Crystals that contain boron: volume per atom, Debye temperature, maximum zone-centre phonon frequency without LO shift and formation energy

For 16 crystals that contain boron, we calculated the volume per atom, Debye temperature, maximum zone-centre phonon frequency without LO shift and formation energy with PET-MAD-S 1.6, using UPET, and collect the results here.

| crystal | structure | volume per atom (Å³) | elastic Debye temperature (K) | max. phonon at Γ, no LO shift (cm⁻¹) | formation energy (eV/atom) |
|---|---|---|---|---|---|
| B3P2N | P3m1 | 9.82 | 1064.39 | 1018 | -0.3214 |
| InB5N6 | Cm | 7.86 | 1022.80 | 1276 | -0.8286 |
| B6AsP5 | Cm | 12.00 | 949.69 | 795 | -0.4217 |
| ScBN2 | P4/mmm | 9.37 | 948.13 | 701 | -0.0962 |
| CaB6 | Pm-3m | 10.05 | 925.97 | 1168 | -0.4944 |
| YB6 | Pm-3m | 9.62 | 779.69 | 1376 | -0.4823 |
| GaB2P3 | Imm2 | 14.07 | 720.58 | 728 | -0.3609 |
| Ga2InB2N5 | I-4m2 | 9.57 | 713.05 | 1011 | -0.3959 |
| HfTiB2 | Pmc2_1 | 11.80 | 601.08 | 693 | -0.8790 |
| BSi2As | I-42d | 16.23 | 596.23 | 733 | -0.0950 |
| Al3B2As3P2 | Imm2 | 18.12 | 522.93 | 647 | -0.2510 |
| AlB3Sb2P2 | Amm2 | 16.70 | 518.35 | 669 | 0.1103 |
| GaB6Sb2As5 | R3m | 16.16 | 511.22 | 684 | 0.0682 |
| In4B3P7 | R3m | 19.31 | 377.24 | 755 | 0.0245 |
| InBSbAs | Pm | 22.86 | 272.11 | 542 | 0.2154 |
| Ca3BBr3N2 | R32 | 24.87 | 233.21 | 1744 | -1.9312 |

In this set, the Debye temperature is highest for B3P2N (1064.39 K) and lowest for Ca3BBr3N2 (233.21 K). Broadly, a higher Debye temperature goes with a smaller volume per atom in this set. Despite a Debye temperature of 949.69 K, higher than the 713.05 K of Ga2InB2N5, B6AsP5 has a volume per atom of 12.00 Å³, which is larger than the 9.57 Å³ of Ga2InB2N5.